# Single layers, calculated electron affinity, ionisation energy and band gap

All values in this table were calculated with LDA, using PySCF. It covers the electron affinity, ionisation energy and band gap of 12 single layers. Before these calculations, all structures were relaxed with rVV10.

```
crystal    electron affinity (eV)  ionisation energy (eV)  band gap (eV)
MgCl2                        3.20                    8.92          5.713
BN                           1.66                    6.16          4.500
AlN                          2.61                    5.61          3.002
GeS                          3.81                    5.46          1.647
WSe2                         3.58                    5.11          1.536
SnS                          3.51                    4.97          1.467
Ge2SeS                       3.93                    5.25          1.325
WTe2                         3.81                    4.81          0.996
BAs                          4.35                    5.13          0.779
Sb2Se3                       4.74                    5.44          0.696
SnBiSbTe4                    4.64                    5.33          0.693
SnSb2Te4                     3.82                    4.38          0.562
```

The ionisation energy ranged from 4.38 eV for SnSb2Te4 to 8.92 eV for MgCl2. In most cases, the crystals with the higher ionisation energy also showed the larger band gap.

Against the tendency, Sb2Se3 shows a higher ionisation energy than WSe2 (5.44 eV vs. 5.11 eV), while its band gap is smaller (0.696 eV vs. 1.536 eV). The tendency also failed for SnBiSbTe4 compared with SnS. The ionisation energy was higher for SnBiSbTe4, at 5.33 eV against 4.97 eV for SnS, and yet the band gap of SnBiSbTe4, at 0.693 eV, was smaller than the 1.467 eV of SnS.